**A look at density of states near the Fermi level, mean nearest-neighbour distance, band gap and energy above the bulk across sheets that contain tellurium**

Below you'll find the density of states near the Fermi level, mean nearest-neighbour distance, band gap and energy above the bulk of 6 sheets that contain tellurium. Everything was calculated in GPAW 26.7.0 at the r2SCAN+D3(BJ) level.

\begin{tabular}{lrrrrr}
\hline
crystal & form & DOS within 0.2 eV of the Fermi level (states/eV per atom) & mean nearest-neighbour distance (Å) & band gap (eV) & energy above the bulk (J/m²) \\
\hline
SnTeS & single layer & 0.3 & 2.72 & 0.000 & 0.313 \\
GeTeSe & 2 layers & 0.5 & 2.65 & 0.000 & 0.356 \\
HfTiTe2Se2 & single layer & 0.3 & 2.66 & 0.000 & 0.368 \\
As2TeC2 & 2 layers & 0.2 & 2.06 & 0.000 & 0.469 \\
NbWTe2S2 & single layer & 0.6 & 2.52 & 0.000 & 0.525 \\
PdPtTeS & 2 layers & 0.5 & 2.46 & 0.000 & 0.788 \\
\hline
\end{tabular}

Of all the crystals listed, SnTeS comes out with the largest mean nearest-neighbour distance, 2.72 Å, while As2TeC2 has the smallest, 2.06 Å. Mean nearest-neighbour distance and energy above the bulk mostly pull in opposite directions in this table. One exception is HfTiTe2Se2 against GeTeSe: HfTiTe2Se2 has the larger mean nearest-neighbour distance (2.66 Å versus 2.65 Å), but its energy above the bulk is higher, 0.368 J/m² versus 0.356 J/m².